# Maximum gap near the Fermi level, distance to the site's neighbours and change in volume per atom for point defects in crystals that contain tellurium

Set: 17 point defects in crystals that contain tellurium. Quantities: maximum gap near the Fermi level, distance to the site's neighbours and change in volume per atom. Source: PBE calculations in VASP 6.6.1.

<table>
<tr><th>crystal</th><th>crystal structure</th><th>defect</th><th>max. gap near the Fermi level (eV)</th><th>mean distance to neighbours (Å)</th><th>change in volume (%)</th></tr>
<tr><td>ZnCdTe2</td><td>Pmm2</td><td>16.7% Cl</td><td>0.45</td><td>2.636</td><td>-0.563</td></tr>
<tr><td>CdTe</td><td>zinc blende</td><td>Sb-doped, cell of 32 atoms</td><td>0.49</td><td>2.787</td><td>-0.232</td></tr>
<tr><td>Mg2TeS</td><td>Cm</td><td>12.5% Bi</td><td>0.81</td><td>2.829</td><td>0.483</td></tr>
<tr><td>ZnTe</td><td>wurtzite</td><td>In-doped, +0.8% biaxial strain in the (0001) plane, cell of 36 atoms</td><td>0.84</td><td>2.915</td><td>1.008</td></tr>
<tr><td>Zn4Te3Se</td><td>R3m</td><td>I-doped, cell of 32 atoms</td><td>0.65</td><td>2.897</td><td>2.083</td></tr>
<tr><td>KAlTeSe</td><td>Fmmm</td><td>Cd-doped, cell of 32 atoms</td><td>2.06</td><td>2.784</td><td>0.939</td></tr>
<tr><td>MgTe</td><td>wurtzite</td><td>5.56% P, −0.75% biaxial strain in the (0001) plane</td><td>2.33</td><td>2.508</td><td>-0.990</td></tr>
<tr><td>Ca2TeSe</td><td>R-3m</td><td>Cl-doped, cell of 28 atoms</td><td>1.64</td><td>3.129</td><td>-0.644</td></tr>
<tr><td>NaBiTe2</td><td>R-3m</td><td>Pb-doped, cell of 28 atoms</td><td>1.07</td><td>3.240</td><td>-0.017</td></tr>
<tr><td>Ge2SnTeSe2</td><td>P3m1</td><td>In-doped, cell of 24 atoms</td><td>0.20</td><td>2.938</td><td>-0.854</td></tr>
<tr><td>HgTe</td><td>P3_221</td><td>Ga-doped, cell of 24 atoms</td><td>0.24</td><td>2.676</td><td>-2.708</td></tr>
<tr><td>Zn4TeSe3</td><td>P-43m</td><td>In-doped, cell of 32 atoms</td><td>0.58</td><td>2.789</td><td>2.480</td></tr>
<tr><td>Zn2TeSe</td><td>P3m1</td><td>I-doped, cell of 36 atoms</td><td>0.36</td><td>2.929</td><td>3.137</td></tr>
<tr><td>ZnCdTeSe</td><td>R3m</td><td>Cl-doped, cell of 28 atoms</td><td>0.53</td><td>2.792</td><td>1.731</td></tr>
<tr><td>RbCuTe</td><td>P4/nmm</td><td>Zn-doped, +1% biaxial strain in the (001) plane, cell of 24 atoms</td><td>0.21</td><td>2.802</td><td>0.207</td></tr>
<tr><td>TeO2</td><td>P4_32_12</td><td>F-doped, cell of 24 atoms</td><td>1.09</td><td>2.102</td><td>3.389</td></tr>
<tr><td>Mg3Cd3Te5Se</td><td>P3m1</td><td>11.1% In</td><td>0.84</td><td>2.974</td><td>1.014</td></tr>
</table>

No clear trend links the maximum gap near the Fermi level to the change in volume per atom here. Among the 6 crystals that contain zinc, the mean change in volume per atom is 1.646 %. Among the others it is 0.053 %. Of all entries, F-doped TeO2 shows the largest change in volume per atom, 3.389 %. At the other end is Ga-doped HgTe, with -2.708 %.